Electronic permittivity and band gap of crystals of two elements

Calculations with LDA in Quantum ESPRESSO gave the electronic permittivity and band gap of 11 crystals of two elements, which are listed in the table. The crystal structures had been relaxed with PBEsol before these calculations. No calculation was needed for the mean atomic mass, which followed from the formula.

```
crystal,electronic relative permittivity,band gap (eV),mean atomic mass (u)
TiO2 (P4_2/nmc),8.10,2.372,26.6
ZnO (rock salt),5.40,0.910,40.7
AlN (NiAs type),5.19,4.775,20.5
AlN (zinc blende),4.59,3.217,20.5
BN (zinc blende),4.58,4.354,12.4
BaH2 (fluorite),4.05,0.866,46.4
BeO (rock salt),3.67,8.316,12.5
GeO2 (P3_221),3.20,3.308,34.9
MgO (wurtzite),3.04,3.398,20.2
LiBr (wurtzite),2.87,4.632,43.4
SiO2 (P3_121),2.50,5.598,20.0
```

A higher mean atomic mass tended to go with a smaller band gap in this table. LiBr and AlN (zinc blende) did not fit this. The mean atomic mass of LiBr was higher (43.4 u against 20.5 u), but its band gap, 4.632 eV, was larger than the 3.217 eV of AlN (zinc blende).